### Computed density of states near the Fermi level and volume per atom for crystals of space group C2/m

With PBEsol in GPAW, the density of states near the Fermi level and volume per atom were calculated for 10 crystals of space group C2/m, and the table collects the results. No calculation is needed for the mean atomic mass, which follows from the formula.

| crystal | DOS within 0.2 eV of the Fermi level (states/eV per atom) | volume per atom (Å³) | mean atomic mass (u) |
|---|---|---|---|
| Na6ZnCd2 | 0.485 | 28.2 | 47.57 |
| TaNbAl6 | 0.142 | 15.7 | 54.47 |
| Ti2Ta2Nb2C3 | 0.463 | 13.4 | 75.50 |
| MgCd2 | 0.275 | 20.4 | 83.04 |
| Ge3Sn | 0.096 | 25.7 | 84.15 |
| Ge3Pb | 0.130 | 27.0 | 106.27 |
| In2Sn | 0.502 | 25.7 | 116.12 |
| MgHf4Pt | 0.648 | 19.8 | 155.56 |
| W6Mo | 0.482 | 15.6 | 171.28 |
| TaW4 | 0.376 | 16.0 | 183.26 |

No clear relation between volume per atom and mean atomic mass emerges from the table.